Below are effective hole mass and band gap of 6 crystals that contain tellurium, all computed with optB86b-vdW in VASP. The geometries come from an earlier relaxation with rVV10.

```
crystal	structure	hole mass (mₑ)	band gap (eV)
WMo3Te8	Pmm2	1.4	0.8
PTeS2	P1	1.0	0.8
Sc2Ge2Te5	P-3m1	0.8	0.7
BiTeS2	C2	0.5	0.4
Ge6Sn2TeSe6S	Cm	0.4	0.7
ScGe2SbTe5	P3m1	0.2	0.4
```

Of all entries, WMo3Te8 has the largest effective hole mass (1.4 mₑ) and ScGe2SbTe5 the smallest (0.2 mₑ). A larger effective hole mass tends to go with a larger band gap. Against this tendency, the effective hole mass of BiTeS2 exceeds that of Ge6Sn2TeSe6S (0.5 mₑ against 0.4 mₑ), while its band gap is smaller: 0.4 eV against 0.7 eV. Mean effective hole mass: 0.5 mₑ for the 3 crystals that contain germanium, 1.0 mₑ for the rest.